**Point defects in crystals that contain selenium, computed gap between filled and empty levels and defect formation energy**

The table below lists the gap between filled and empty levels and defect formation energy of 12 point defects in crystals that contain selenium, calculated with PBE+D3(BJ) in VASP 6.6.1.

```
crystal	crystal structure	defect	gap between filled and empty levels (eV)	defect formation energy (eV)
WSeS	Cm	S-on-Se antisite (site 1 of 4), cell of 24 atoms	0.87	-0.569
WMoSeS3	P3m1	W-on-Mo antisite (next to 6 S), cell of 36 atoms	0.62	0.157
Sn2SeS3	P3m1	Se-on-S antisite (site 3 of 6), cell of 36 atoms	0.57	0.247
In4TeSe2S	P3m1	S-on-Te antisite, cell of 32 atoms	0.29	-0.795
GaIn3Te2Se2	P3m1	Te vacancy (next to 3 Ga), cell of 31 atoms	0.11	2.587
W3MoSe5S3	P3m1	Se vacancy (site 5 of 5), cell of 35 atoms	0.11	2.980
BiSbTe2Se	Pm	Se interstitial, cell of 31 atoms	0.00	1.328
MoTeSe	P-6m2	Te interstitial, cell of 25 atoms	0.00	3.795
WMoSe4	P-6m2	Mo vacancy, +0.75% biaxial strain in the (0001) plane, cell of 23 atoms	0.00	5.309
TiSnSeS3	P3m1	Ti-on-Sn antisite, cell of 24 atoms	0.00	-2.143
Bi2Se3	Pnma	F interstitial, cell of 41 atoms	0.00	-2.056
HfSeS	P3m1	H interstitial, cell of 28 atoms	0.00	0.803
```

- The Mo vacancy in WMoSe4 shows the highest defect formation energy, 5.309 eV, whereas the Ti-on-Sn antisite in TiSnSeS3 shows the lowest, -2.143 eV.
- For these crystals, knowing the defect formation energy gives little indication of the gap between filled and empty levels.
- The mean defect formation energy is 3.060 eV among the 4 crystals that contain molybdenum and -0.075 eV among those that do not.

The energies listed are those of neutral defects, referenced to atoms exchanged with the pure elements.